# Crystals of space group R-3m that contain carbon: calculated shear modulus and elastic constant C44

I calculated shear modulus and elastic constant C44 for 6 crystals of space group R-3m that contain carbon with PET-MAD-S 1.6, using UPET 0.3.1. The results are collected in the table below.

\begin{tabular}{lrr}
\hline
crystal & shear modulus (GPa) & C44 (GPa) \\
\hline
Hf2Mo2CN3 & 140.12 & 153.9 \\
Sc2Nb2CN3 & 134.99 & 147.6 \\
V2SiC & 105.96 & 109.0 \\
Ta2SiC & 81.54 & 87.2 \\
Mo2SiC & 71.71 & 123.1 \\
Y2CF & 62.73 & 53.2 \\
\hline
\end{tabular}

As a rule, the elastic constant C44 is higher where the shear modulus is higher, though not in every case. This does not hold for V2SiC and Mo2SiC. Although V2SiC has the higher shear modulus (105.96 GPa against 71.71 GPa), its elastic constant C44 of 109.0 GPa is lower than that of Mo2SiC, 123.1 GPa. The largest value of shear modulus in this set, 140.12 GPa, is that of Hf2Mo2CN3. The smallest, 62.73 GPa, is that of Y2CF.